### Table: band gap, effective electron mass and volume per atom for crystals of space group Pmn2_1

This page gives calculated band gap, effective electron mass and volume per atom for 10 crystals of space group Pmn2_1. The calculations were done in VASP at the rev-vdW-DF2 level.

```
crystal,band gap (eV),electron mass (mₑ),volume per atom (Å³)
WMoO6,1.230,0.771,12.740
Ge2NCl,0.832,0.428,17.783
SnO,1.435,0.340,19.035
Ge2BrN,0.869,0.301,19.336
W2TeS3,0.369,0.442,20.091
GeSnPCl,0.922,0.454,24.788
Sn2SeS,0.587,0.169,25.931
SnPbTeS,0.301,0.217,29.543
Pb2TeSe,0.475,0.141,32.164
ZnSnTe2,0.299,0.141,32.856
```

There is a rough trend that the effective electron mass is smaller where the volume per atom is larger. GeSnPCl and SnO go the other way. Although the volume per atom of GeSnPCl (24.788 Å³) is larger than that of SnO (19.035 Å³), the effective electron mass of GeSnPCl (0.454 mₑ) is larger than that of SnO (0.340 mₑ). Averaged over the 4 crystals that contain tellurium, the volume per atom is 28.663 Å³. For the rest it is 19.936 Å³. The largest volume per atom in the table belongs to ZnSnTe2 (32.856 Å³), the smallest volume per atom to WMoO6 (12.740 Å³).